### Density and volume per atom calculated for crystals of four elements

The following table gives the density and volume per atom of 14 crystals of four elements, as calculated in GPAW 26.7.0 with r2SCAN. No calculation was needed for the mean atomic mass, since it follows from the formula.

| crystal | structure | density (g/cm³) | mean atomic mass (u) | volume per atom (Å³) |
|---|---|---|---|---|
| Mg2ZnCdTe4 | Cm | 4.7 | 92 | 32.7 |
| HgPbSeS | Pmm2 | 6.6 | 130 | 32.6 |
| Hg4Te2SeS | P3m1 | 7.6 | 146 | 31.8 |
| ZnSiBiSb | I2_12_12_1 | 6.1 | 106 | 28.8 |
| Cs2GaAuCl6 | Fm-3m | 4.6 | 75 | 27.1 |
| Al6Ga2As7P | Cm | 3.9 | 54 | 22.6 |
| Si2Ge3Sn2C | Pmm2 | 5.1 | 65 | 21.3 |
| Cs3CdPb2F9 | P-3m1 | 5.8 | 73 | 20.8 |
| IrMoSiGe | Pmm2 | 11.5 | 97 | 14.0 |
| TaWMo2Si8 | Pmmm | 7.9 | 65 | 13.7 |
| Ti8Al4CN3 | P-3m1 | 4.3 | 34 | 13.3 |
| NbAlPb2O6 | P4/mmm | 8.6 | 63 | 12.2 |
| TiTaNbC3 | Pm | 9.1 | 60 | 10.9 |
| Mg2CrMoN4 | P-6m2 | 5.7 | 32 | 9.1 |

In most cases, a higher mean atomic mass goes together with a larger volume per atom. Comparing TaWMo2Si8 with Al6Ga2As7P shows an exception. The mean atomic mass of TaWMo2Si8 is higher (65 u against 54 u), while its volume per atom is smaller (13.7 Å³ against 22.6 Å³). The same departure from the tendency is seen for Hg4Te2SeS relative to Mg2ZnCdTe4. Hg4Te2SeS has a higher mean atomic mass, 146 u as opposed to 92 u. Its volume per atom is nevertheless smaller, at 31.8 Å³ compared with 32.7 Å³ for Mg2ZnCdTe4. At the upper end of the volume per atom values is Mg2ZnCdTe4, with 32.7 Å³. At the lower end is Mg2CrMoN4, with 9.1 Å³.